## Calculated defect formation energy and gap between filled and empty levels of silicon vacancies

The table lists the defect formation energy and gap between filled and empty levels of 10 silicon vacancies, calculated with PBEsol in Quantum ESPRESSO.

```
crystal    crystal structure                                      defect  defect formation energy (eV)  gap between filled and empty levels (eV)
Si3GeO8                  P-4  Si vacancy (site 1 of 2), cell of 23 atoms                        15.657                                     1.034
Y2Si2O7                 C2/m                Si vacancy, cell of 32 atoms                        14.378                                     0.783
HfTiSi2O8                 P3  Si vacancy (site 2 of 2), cell of 35 atoms                        13.429                                     2.313
LaNbSi2O8              I-4m2  Si vacancy (site 2 of 2), cell of 35 atoms                         9.206                                     1.342
SiC                 wurtzite                Si vacancy, cell of 47 atoms                         7.734                                     0.000
SiO2                  P3_221                Si vacancy, cell of 26 atoms                         7.720                                     0.211
TiSi2C3                 P3m1  Si vacancy (site 1 of 4), cell of 47 atoms                         5.555                                     0.578
Si7Ge                     Pm  Si vacancy (site 5 of 7), cell of 31 atoms                         3.526                                     0.000
OsSi                   P2_13                Si vacancy, cell of 31 atoms                         2.865                                     0.000
SrCaSi                  Pnma                Si vacancy, cell of 23 atoms                         2.523                                     0.000
```

The gap between filled and empty levels and the defect formation energy tend to increase together across the table. The Si vacancy in HfTiSi2O8 and the Si vacancy in Si3GeO8 are one exception. The Si vacancy in HfTiSi2O8 has the larger gap between filled and empty levels of the two, 2.313 eV compared with 1.034 eV, while its defect formation energy, 13.429 eV, is lower than that of the Si vacancy in Si3GeO8, 15.657 eV. The mean gap between filled and empty levels is 1.137 eV for the 5 crystals that contain oxygen and 0.116 eV for the rest. Defect energies are stated for neutral defects, with the pure elements as the reservoir for atoms added or removed.